### Results for point defects in crystals that contain boron: distance to the site's neighbours and change in volume per atom

Listed below are the distance to the site's neighbours and change in volume per atom of 10 point defects in crystals that contain boron, as calculated with PET-MAD-S 1.6 using UPET 0.3.1.

| crystal | crystal structure | defect | mean distance to neighbours (Å) | change in volume (%) |
|---|---|---|---|---|
| GaBP2 | P-4m2 | 25% Cd | 2.3973 | 2.401 |
| AlBSb2 | P-4m2 | 12.5% Zn | 2.6348 | 2.343 |
| ReB2 | P6_3/mmc | 25% Mo | 2.2929 | 1.181 |
| B5As2P3 | Imm2 | Ge-doped, cell of 30 atoms | 2.0727 | 1.104 |
| Al2InBSb4 | R3m | Be-doped, cell of 32 atoms | 2.5693 | 0.869 |
| AlBP2 | Pm | Si-doped, cell of 24 atoms | 2.2336 | 0.683 |
| ScNbIr6B | F-43m | Sn-doped, cell of 36 atoms | 2.8805 | 0.452 |
| GaB2P3 | P3m1 | Ge-doped, cell of 24 atoms | 2.0158 | −0.153 |
| LaRu3B2 | P6/mmm | 25% Y | 3.1630 | −0.943 |
| V2B3 | Cmcm | 16.7% C | 1.6695 | −1.643 |

Within this set, the distances to the site's neighbours and changes in volume per atom show no evident correlation. The distance to the site's neighbours ranges from 1.6695 Å for V2B3 with 16.7% C to 3.1630 Å for LaRu3B2 with 25% Y.